## Density of states near the Fermi level and surface energy for a set of films that contain molybdenum

In the table below, 20 films that contain molybdenum are listed together with their density of states near the Fermi level and surface energy, which were calculated with PBE using CP2K.

\begin{tabular}{lrrrr}
\hline
crystal & crystal structure & film & DOS within 0.2 eV of the Fermi level (states/eV per atom) & surface energy (J/m²) \\
\hline
MoC(11-20) & WC type & 10.2 Å & 0.440 & 3.323 \\
TaMo(100) & Cmmm & 9.7 Å & 1.268 & 3.262 \\
NbMo2(0001) & CdI2 type & 14.0 Å & 0.807 & 3.125 \\
Ta2W2Mo(110) & I4mm & 4.6 Å & 1.405 & 2.957 \\
TaWMo(11-20) & P3m1 & 11.3 Å & 0.666 & 2.926 \\
RuMo(11-20) & WC type & 5.5 Å & 1.182 & 2.679 \\
W3MoSi8(010) & Immm & 11.8 Å & 0.482 & 2.480 \\
TaMoCN(11-20) & P3m1 & 5.9 Å & 0.427 & 2.454 \\
WMoSi4(100) & C2/m & 15.7 Å & 0.309 & 2.438 \\
PtMo(100) & Pmma & 11.2 Å & 0.966 & 2.348 \\
NbMoCN(11-20) & P3m1 & 8.8 Å & 0.389 & 2.328 \\
WMoN(110) & P2/m & 7.4 Å & 0.643 & 2.315 \\
Mo2N(10-11) & R-3m & 7.3 Å & 0.660 & 2.240 \\
TiMo(010) & Cmmm & 9.3 Å & 1.178 & 2.155 \\
TiMoN2(11-20) & P-6m2 & 4.3 Å & 0.691 & 2.145 \\
W2MoSi5Ge(010) & Cm & 4.6 Å & 0.563 & 2.057 \\
TiMoSi2(100) & Pmn2\_1 & 5.9 Å & 0.759 & 1.906 \\
TiAl4Mo(100) & P2/m & 18.3 Å & 0.539 & 1.636 \\
MoGe2(101) & I4/mmm & 9.3 Å & 0.545 & 1.508 \\
W2Mo5(110) & C2/m & 8.7 Å & 0.884 & -260.413 \\
\hline
\end{tabular}

Of the crystals listed, MoC(11-20) has the highest surface energy, at 3.323 J/m², and W2Mo5(110) the lowest, at -260.413 J/m². Within this table, the surface energy gives no clear indication of the density of states near the Fermi level. The surface energy is nearly the same for Ta2W2Mo(110) and TaWMo(11-20), at 2.957 J/m² and 2.926 J/m². Their density of states near the Fermi level, however, is 1.405 states/eV per atom and 0.666 states/eV per atom.